Calculated with vdW-DF in SIESTA, the band gaps of 7 crystals that contain nitrogen are collected in the table below. All calculations use structures previously relaxed with r2SCAN+D3(BJ). The mean atomic mass comes from the chemical formula, not from the calculations.

```
crystal  structure  mean atomic mass (u)  band gap (eV)
InB7N8        Imm2                    19          0.000
ScB7N8        Imm2                    15          0.000
InBAsN        Amm2                    54          1.158
GaB7N8        Imm2                    16          1.259
AlBAsN        Amm2                    32          1.683
GaBAsN        Amm2                    42          1.840
H5C5N3O        P-1                     9          2.293
```

Down the group, the band gap goes up and down: AlBAsN 1.683 eV, GaBAsN 1.840 eV, InBAsN 1.158 eV. Across the table, the mean atomic mass says little about the band gap. Such calculations leave open whether all of these crystals can be made. A few exist only on paper.